### Formation energy and Fermi velocity of crystals of space group P-6m2

Below are formation energy and Fermi velocity of 14 crystals of space group P-6m2. The values come from PBE calculations run in Quantum ESPRESSO. The mass column is derived from the formula alone.

| crystal | mean atomic mass (u) | formation energy (eV/atom) | mean Fermi velocity (×10⁵ m/s) |
|---|---|---|---|
| TiWN2 | 65 | -1.0194 | 2.37 |
| AlGaSbN | 58 | 0.7700 | 3.70 |
| AlSn3 | 96 | 0.1413 | 10.44 |
| CaPbP | 93 | -0.3260 | 6.17 |
| AlPb3 | 162 | 0.1610 | 9.41 |
| NbVN2 | 43 | -1.1197 | 3.17 |
| Ni2AsI | 80 | 0.0154 | 3.68 |
| Ni2CuRu | 71 | 0.1001 | 3.10 |
| AlIn3 | 93 | 0.1089 | 10.99 |
| Co3Cu | 60 | 0.0740 | 2.75 |
| BaPtSb | 151 | -0.9372 | 4.83 |
| AlTl3 | 160 | 0.1485 | 8.57 |
| LiInBiCl | 92 | -0.3589 | 3.23 |
| Fe2TeSe | 80 | 0.0408 | 2.84 |

Crystals with a higher mean atomic mass mostly have a higher Fermi velocity as well. An exception: Fe2TeSe has a higher mean atomic mass than AlGaSbN (80 u, 58 u), while its Fermi velocity of 2.84 ×10⁵ m/s is lower than the 3.70 ×10⁵ m/s of AlGaSbN.